## Calculated lattice parameter a and minimum direct gap for crystals of space group P31c that contain nitrogen

We look at 6 crystals of space group P31c that contain nitrogen in this table. The lattice parameter a and minimum direct gap were calculated with r2SCAN, using VASP.

| crystal | a (Å) | minimum direct gap (eV) |
|---|---|---|
| Sn3N4 | 9.1155 | 0.73 |
| Zr3Si3N8 | 8.4625 | 2.60 |
| Ge3N4 | 8.2233 | 2.76 |
| Hf3Si3N8 | 8.4023 | 2.98 |
| Si3Ge3N8 | 7.9573 | 4.19 |
| Si3N4 | 7.7512 | 5.40 |

The largest lattice parameter a belongs to Sn3N4 (9.1155 Å). The smallest lattice parameter a belongs to Si3N4 (7.7512 Å). In most cases a larger lattice parameter a goes with a smaller minimum direct gap.

Take Hf3Si3N8 and Ge3N4. The lattice parameter a of Hf3Si3N8 is larger, 8.4023 Å against 8.2233 Å. But its minimum direct gap is larger, 2.98 eV against 2.76 eV. Going down a group gives the series Si3N4 7.7512 Å, Ge3N4 8.2233 Å, Sn3N4 9.1155 Å. The lattice parameter a rises from each member to the next.